# Crystals that contain aluminium: Fermi velocity and density of states near the Fermi level

Below are Fermi velocity and density of states near the Fermi level of 17 crystals that contain aluminium. None of the values is measured. They were computed in FLEUR MaX-R8.1 with LDA. Before these calculations, each structure was relaxed with PBE. The mean atomic mass is not a calculated result. It follows from the formula.

```
crystal    structure  mean Fermi velocity (×10⁵ m/s)  DOS within 0.2 eV of the Fermi level (states/eV per atom)  mean atomic mass (u)
AlCoCu2         Cmmm                            2.73                                                       0.75                    53
NbAlCo2       P4/mmm                            3.73                                                       0.76                    59
ZnAl            R-3m                           13.87                                                       0.34                    46
AlFeNiRu       F-43m                            2.18                                                       0.95                    61
AlAs       rock salt                            7.37                                                       0.43                    51
AlCuRu          I4mm                            2.88                                                       1.00                    64
Al2Pb         I4/mmm                           11.00                                                       0.49                    87
Al3Ir           C2/m                            5.84                                                       0.31                    68
AlP        rock salt                            6.58                                                       0.35                    29
Al3Pt           C2/m                            7.96                                                       0.33                    69
ZrAl3         I4/mmm                            5.83                                                       0.35                    43
AlRhRu          I4mm                            2.51                                                       1.38                    77
AlCoRu          I4mm                            2.33                                                       1.06                    62
AlSb       rock salt                            8.66                                                       0.59                    74
AlAg3     Cu3Au type                           11.78                                                       0.30                    88
Al2CuRu       P4/mmm                            6.47                                                       0.31                    55
Al3Ni     Cu3Au type                            7.38                                                       0.46                    35
```

At the top of the Fermi velocity range is ZnAl, with 13.87 ×10⁵ m/s. At the bottom is AlFeNiRu, with 2.18 ×10⁵ m/s. Sorting by Fermi velocity roughly reverses the order by density of states near the Fermi level. The crystals with a higher Fermi velocity mostly show a lower density of states near the Fermi level. The trend fails for Al2Pb and Al3Ir. By Fermi velocity, Al2Pb is ahead: 11.00 ×10⁵ m/s against 5.84 ×10⁵ m/s. By density of states near the Fermi level, the result is higher for Al2Pb: 0.49 states/eV per atom against 0.31 states/eV per atom. AlSb and Al2CuRu form another exception. AlSb has the higher Fermi velocity, at 8.66 ×10⁵ m/s against 6.47 ×10⁵ m/s. Yet its density of states near the Fermi level is higher, at 0.59 states/eV per atom against 0.31 states/eV per atom. Along AlP 6.58 ×10⁵ m/s, AlAs 7.37 ×10⁵ m/s, AlSb 8.66 ×10⁵ m/s, one element moves down a group. The Fermi velocity goes up without a break. Of the crystals listed, 5 contain ruthenium. On average, their Fermi velocity is 3.27 ×10⁵ m/s. For the others it is 7.73 ×10⁵ m/s.